# Calculated values of Fermi velocity and density of states near the Fermi level: crystals that contain niobium

Listed here are 12 crystals that contain niobium together with their Fermi velocity and density of states near the Fermi level, as calculated in Quantum ESPRESSO 7.5 at the r2SCAN level. The geometries come from an earlier relaxation with PBE. Unlike the other columns, the mean atomic mass is fixed by the formula and was not calculated.

```
crystal,structure,mean Fermi velocity (×10⁵ m/s),DOS within 0.2 eV of the Fermi level (states/eV per atom),mean atomic mass (u)
TiNbN2,P-6m2,2.34,0.16,42.2
NbN,NiAs type,4.59,0.18,53.5
NbC,rock salt,8.48,0.35,52.5
NbMoN2,Pmm2,4.57,0.40,54.2
NbW2Mo,Imm2,7.71,0.40,139.1
TiNbN2,P4/mmm,8.08,0.44,42.2
NbMo2,Fmmm,8.07,0.49,94.9
NbAlCoNi,P4mm,3.87,0.58,59.4
NbMo,Cmmm,7.61,0.62,94.4
NbW,Cmmm,7.09,0.66,138.4
NbN,zinc blende,3.84,0.66,53.5
NbAlCo2,P4/mmm,4.05,0.69,59.4
```

The Fermi velocity shows no obvious dependence on the mean atomic mass across the table. Splitting the table, the 5 crystals that contain nitrogen give a mean Fermi velocity of 4.68 ×10⁵ m/s, while the others give 6.70 ×10⁵ m/s.